## A table of minimum optical phonon frequency and Debye temperature for crystals of space group P2

Below are 9 crystals of space group P2 with their minimum optical phonon frequency and Debye temperature, each calculated with SevenNet-l3i5 using SevenNet.

| crystal | min. optical phonon at Γ (cm⁻¹) | elastic Debye temperature (K) |
|---|---|---|
| SiGe2SnO8 | 153 | 673.48 |
| Li6SbAsO8 | 131 | 593.30 |
| HfSi2GeO8 | 124 | 571.85 |
| TiTaNbSi6 | 107 | 461.17 |
| Y2TaNbO8 | 113 | 445.47 |
| TiTaMoSi6 | 107 | 436.35 |
| MgCdW2O8 | 86 | 376.82 |
| LaLuTa2O8 | 39 | 307.70 |
| SnSiO4 | 39 | 285.18 |

As a rule, the Debye temperature is higher where the minimum optical phonon frequency is higher, with some exceptions. The trend does not hold for Y2TaNbO8 and TiTaNbSi6. With 113 cm⁻¹ against 107 cm⁻¹, Y2TaNbO8 has the higher minimum optical phonon frequency, and still its Debye temperature, at 445.47 K, is lower than that of TiTaNbSi6, at 461.17 K. Calculations of this kind do not show whether all of these crystals can be made. Some of them exist only on paper.